### Films that contain phosphorus: electron affinity, ionisation energy and band gap

Here, 9 films that contain phosphorus are listed with their electron affinity, ionisation energy and band gap. Each value was computed with rSCAN in VASP. Before these calculations, all structures were relaxed with r2SCAN.

| crystal | crystal structure | film | electron affinity (eV) | ionisation energy (eV) | band gap (eV) |
|---|---|---|---|---|---|
| B2PN(11-20) | R3m | 10.1 Å | 4.742 | 4.958 | 0.216 |
| In3SbP2(010) | Imm2 | 19.3 Å | 4.227 | 4.832 | 0.605 |
| GaInP2(11-20) | R3m | 6.0 Å | 4.784 | 5.590 | 0.807 |
| Al2PN(100) | P-4m2 | 16.0 Å | 4.057 | 5.062 | 1.004 |
| AlB3P2N2(010) | Cm | 7.6 Å | 4.007 | 5.040 | 1.034 |
| Sr3P4(010) | Fdd2 | 12.9 Å | 2.280 | 3.398 | 1.117 |
| Ga5As3P2(100) | Imm2 | 7.9 Å | 4.036 | 5.411 | 1.375 |
| SrCaPCl(110) | P4/mmm | 6.1 Å | 2.291 | 3.801 | 1.510 |
| Al3AsPN(11-20) | P3m1 | 7.3 Å | 3.888 | 5.563 | 1.675 |

The band gap ranges from 0.216 eV for B2PN(11-20) to 1.675 eV for Al3AsPN(11-20). The band gap and the electron affinity seem to move in opposite directions. There may be exceptions to this. One exception can be seen when Al3AsPN(11-20) is compared with Sr3P4(010). Al3AsPN(11-20) has the larger band gap, 1.675 eV against 1.117 eV. But its electron affinity is larger, 3.888 eV against 2.280 eV.